The table below holds 12 crystals that contain nitrogen. Its columns give the effective hole mass, effective electron mass and elastic constant C44. The values come from calculations with PBEsol in the unnamed plane-wave code.

| crystal | structure | hole mass (mₑ) | electron mass (mₑ) | C44 (GPa) |
|---|---|---|---|---|
| MgGePN | P3m1 | 0.3 | 0.3 | 20.8 |
| LiMg4B3N6 | Im-3m | 1.2 | 0.3 | 35.6 |
| YGaN2 | R-3m | 0.7 | 0.4 | 62.3 |
| AlGa3In2N6 | P31m | 0.4 | 0.1 | 73.7 |
| Y3ScAl4In4N12 | P3m1 | 0.7 | 0.5 | 94.8 |
| Sc3GaN4 | R-3m | 0.7 | 0.3 | 108.4 |
| AlGa2In2N5 | I-4m2 | 0.3 | 0.1 | 112.0 |
| Sc3AlInN5 | R3m | 0.6 | 0.5 | 114.6 |
| ZnGa2SnN4 | I-42m | 0.2 | 0.1 | 121.4 |
| YSc2InN4 | I-4m2 | 0.4 | 0.3 | 134.9 |
| SiGe4SnN8 | R3m | 0.7 | 0.4 | 148.7 |
| B4PN3 | P-43m | 0.4 | 0.3 | 306.0 |

The elastic constant C44 does not follow the effective hole mass in any clear way. Neither rises nor falls with the other. B4PN3 has the highest elastic constant C44 here, 306.0 GPa. MgGePN has the lowest, 20.8 GPa.